The mean nearest-neighbour distance, formation energy and density of states near the Fermi level of crystals that contain phosphorus

The table below holds the mean nearest-neighbour distance, formation energy and density of states near the Fermi level of 7 crystals that contain phosphorus, obtained from vdW-DF-cx calculations performed in VASP 6.6.1.

| crystal | structure | mean nearest-neighbour distance (Å) | formation energy (eV/atom) | DOS within 0.2 eV of the Fermi level (states/eV per atom) |
|---|---|---|---|---|
| MoP | rock salt | 2.46 | -0.03 | 1.2 |
| Cd2PbP2 | P-4m2 | 2.79 | 0.14 | 0.5 |
| Hg2PbP2 | P-4m2 | 2.80 | 0.29 | 0.5 |
| MoP | WC type | 2.45 | -0.72 | 0.4 |
| Li2PbBiP | P4mm | 2.69 | -0.15 | 0.4 |
| Zn2PbP2 | P-4m2 | 2.60 | 0.09 | 0.4 |
| Mg2PbP2 | P-4m2 | 2.71 | -0.28 | 0.4 |

The highest formation energy belongs to Hg2PbP2 (0.29 eV/atom), the lowest to MoP (WC type) (-0.72 eV/atom). A higher formation energy mostly goes with a larger mean nearest-neighbour distance. MoP (rock salt) departs from this trend: its formation energy of -0.03 eV/atom exceeds the -0.28 eV/atom of Mg2PbP2, yet its mean nearest-neighbour distance of 2.46 Å is smaller than the 2.71 Å of Mg2PbP2. The formation energy grows steadily as one element descends its group: Zn2PbP2 0.09 eV/atom, Cd2PbP2 0.14 eV/atom, Hg2PbP2 0.29 eV/atom.